# Crystals with the cubic perovskite structure that contain fluorine compared by lattice parameter a, minimum direct gap and effective electron mass

The 8 crystals with the cubic perovskite structure that contain fluorine in this table are compared by lattice parameter a, minimum direct gap and effective electron mass. The calculations used r2SCAN and were run in VASP 6.6.1.

```
crystal  a (Å)  minimum direct gap (eV)  electron mass (mₑ)
CsHgF3    4.60                     3.33               0.347
NaCdF3    4.37                     5.24               0.493
CsCdF3    4.49                     5.26               0.421
RbCdF3    4.43                     5.51               0.445
RbZnF3    4.11                     6.17               0.438
LiZnF3    3.97                     6.37               0.530
NaZnF3    3.99                     6.39               0.482
KZnF3     4.05                     6.56               0.459
```

The lattice parameter a is largest for CsHgF3 (4.60 Å) and smallest for LiZnF3 (3.97 Å). Sorted by lattice parameter a, the crystals fall roughly into the reverse order by minimum direct gap. A larger lattice parameter a usually comes with a smaller minimum direct gap. KZnF3 and LiZnF3 run against this tendency. Although the lattice parameter a of KZnF3 is larger, 4.05 Å as against 3.97 Å, its minimum direct gap (6.56 eV) is larger than that of LiZnF3 (6.37 eV). The lattice parameter a increases at each step of the series LiZnF3 3.97 Å, NaZnF3 3.99 Å, KZnF3 4.05 Å, RbZnF3 4.11 Å, in which only one element changes, moving down a group of the periodic table.